**Computed values: mean nearest-neighbour distance and density of crystals that contain antimony**

VASP 6.6.1 was used with HSE06 to calculate the mean nearest-neighbour distance and density of 12 crystals that contain antimony. The table gives the results. Mean atomic mass depends only on the formula. It is not a result of the calculations.

```
crystal	structure	mean nearest-neighbour distance (Å)	density (g/cm³)	mean atomic mass (u)
Na2LiSb	Heusler	3.164	2.97	43.67
InSb	R-3m	3.032	7.05	118.29
NaLi2Sb	Heusler	2.944	3.35	39.66
BaCa2PbBiSbS	I4mm	2.911	5.44	112.50
In2BiSb	P-4m2	2.866	6.34	140.09
MgAgSb	half-Heusler	2.819	6.11	84.64
MgZn2Al3Sb3Te3	Cm	2.665	4.55	82.01
Al2GaSb3	Imm2	2.664	4.63	81.49
GaSb	zinc blende	2.657	5.51	95.74
AgSbS2	Pnma	2.489	5.09	73.44
Cd2Si2SbAs3	C2	2.460	5.13	78.44
SbNO	Cc	1.925	4.02	50.59
```

In density, InSb leads the table with 7.05 g/cm³. Na2LiSb comes last with 2.97 g/cm³. Where the density is higher, the mean atomic mass is mostly higher too. MgAgSb and BaCa2PbBiSbS break the tendency. With 6.11 g/cm³, the density of MgAgSb is higher than the 5.44 g/cm³ of BaCa2PbBiSbS. Its mean atomic mass, 84.64 u, is lower than the 112.50 u of BaCa2PbBiSbS. Compared with MgAgSb, BaCa2PbBiSbS has heavier atoms. It is nevertheless the less dense crystal. Its atoms are spread out more, at 34.316 Å³ per atom against 23.004 Å³. Density depends on mean atomic mass and volume per atom, and here the volume dominates. The tendency fails for AgSbS2 and MgZn2Al3Sb3Te3 too. With 5.09 g/cm³ against 4.55 g/cm³, AgSbS2 has the higher density. Its mean atomic mass, 73.44 u, is lower than the 82.01 u found for MgZn2Al3Sb3Te3. MgZn2Al3Sb3Te3 is less dense than AgSbS2 despite its heavier atoms. The explanation lies in the room they take. Each atom of MgZn2Al3Sb3Te3 occupies 29.914 Å³. Each atom of AgSbS2 occupies 23.956 Å³. Since density is mass per atom over volume per atom, this settles it.